# Crystals that contain cobalt and their calculated maximum atomic spin moments

The table lists the maximum atomic spin moments of 9 crystals that contain cobalt, calculated with BEEF-vdW in VASP 6.6.1. The calculations used structures previously relaxed with r2SCAN. Unlike the other quantities, the mean atomic mass is obtained from the formula rather than from the calculations.

```
crystal    structure  max. spin moment of an atom (μB)  mean atomic mass (u)
SrCo2O3         Cmmm                             1.421                  42.2
BaSrCo4O6       C2/m                             1.391                  46.4
TiAl2Co3      P4/mmm                             0.475                  46.4
La2CoCuO6        R-3                             0.792                  49.6
BaCo2O3         Cmmm                             1.400                  50.5
FeCo3Ni3         R3m                             2.462                  58.4
Co3Ni3Ru         R3m                             1.725                  64.8
Co3Ni3Pd         R3m                             1.793                  65.6
Co3Ni3Ir         R3m                             1.759                  77.9
```

For the majority of entries, a higher mean atomic mass is accompanied by a larger maximum atomic spin moment. Comparing La2CoCuO6 with SrCo2O3 gives a counterexample. The mean atomic mass of La2CoCuO6 (49.6 u) exceeds that of SrCo2O3 (42.2 u), while the maximum atomic spin moment of La2CoCuO6 (0.792 μB) is smaller than that of SrCo2O3 (1.421 μB).